**The outward shift of the neighbours, defect formation energy and maximum shift of a host atom of point defects in crystals that contain phosphorus as calculated**

The table below lists the outward shift of the neighbours, defect formation energy and maximum shift of a host atom of 7 point defects in crystals that contain phosphorus, as I calculated them with PBEsol in the unnamed plane-wave code.

```
crystal,crystal structure,defect,mean outward shift of neighbours (Å),defect formation energy (eV),max. shift of a host atom (Å)
AlIn4Sb2P3,R3m,"P vacancy (site 2 of 3), cell of 29 atoms",-0.421,2.359,0.65
Al5GaAs2P4,P3m1,"P vacancy (site 4 of 4), cell of 35 atoms",-0.247,4.000,0.51
In5Sb2P3,R3m,"P-on-In antisite (site 5 of 5), cell of 30 atoms",-0.144,2.161,0.33
Al6GaBP8,F-43m,"B-on-P antisite (next to 3 Al and 1 Ga), cell of 32 atoms",-0.212,3.410,0.22
SrZrNi4P4,C2/m,"Ni-on-P antisite (site 1 of 2), cell of 30 atoms",0.072,1.665,0.13
MnP,Pnma,"Mn vacancy, cell of 31 atoms",-0.061,0.455,0.12
Al3Ga2InAs2P4,P1,"Ga-on-Al antisite (site 2 of 3), cell of 36 atoms",-0.002,0.312,0.01
```

In most pairs of crystals, the one with the larger outward shift of the neighbours has the smaller maximum shift of a host atom. I note the P-on-In antisite in In5Sb2P3 and the B-on-P antisite in Al6GaBP8 as one departure from the rule. The outward shift of the neighbours of the P-on-In antisite in In5Sb2P3 (-0.144 Å) is larger than that of the B-on-P antisite in Al6GaBP8 (-0.212 Å), and still its maximum shift of a host atom, 0.33 Å, is larger than 0.22 Å. In this table the largest maximum shift of a host atom belongs to the P vacancy in AlIn4Sb2P3, with 0.65 Å, and the smallest maximum shift of a host atom to the Ga-on-Al antisite in Al3Ga2InAs2P4, with 0.01 Å. For the neutral defects listed, the energies are relative to the pure elements, with which atoms are exchanged.